The table below lists 8 films that contain boron with their work function and surface energy. All values were calculated with r2SCAN in the unnamed code.

| crystal | crystal structure | film | work function (eV) | surface energy (J/m²) |
|---|---|---|---|---|
| BAs(110) | zinc blende | 5.1 Å | 5.70 | 1.64 |
| AlBP2(100) | C2/m | 11.8 Å | 5.34 | 0.86 |
| MoB4(110) | Immm | 15.2 Å | 5.12 | 2.05 |
| VB2(10-11) | P6/mmm | 3.9 Å | 4.84 | 2.50 |
| Ni2B(100) | I4/mcm | 5.0 Å | 4.35 | 2.86 |
| NbB2(10-11) | P6/mmm | 12.5 Å | 4.33 | 1.83 |
| HfB2(10-11) | P6/mmm | 6.4 Å | 4.13 | 3.04 |
| ZrB2(10-11) | P6/mmm | 6.5 Å | 3.96 | 2.92 |

The work function and the surface energy tend to move in opposite directions: where the work function is larger, the surface energy is usually lower. An exception: VB2(10-11) has a work function of 4.84 eV and NbB2(10-11) one of 4.33 eV, so the work function of VB2(10-11) is larger. Even so, the surface energy of VB2(10-11) (2.50 J/m²) is higher than that of NbB2(10-11) (1.83 J/m²). The largest work function in the table belongs to BAs(110), with 5.70 eV, and the smallest to ZrB2(10-11), with 3.96 eV.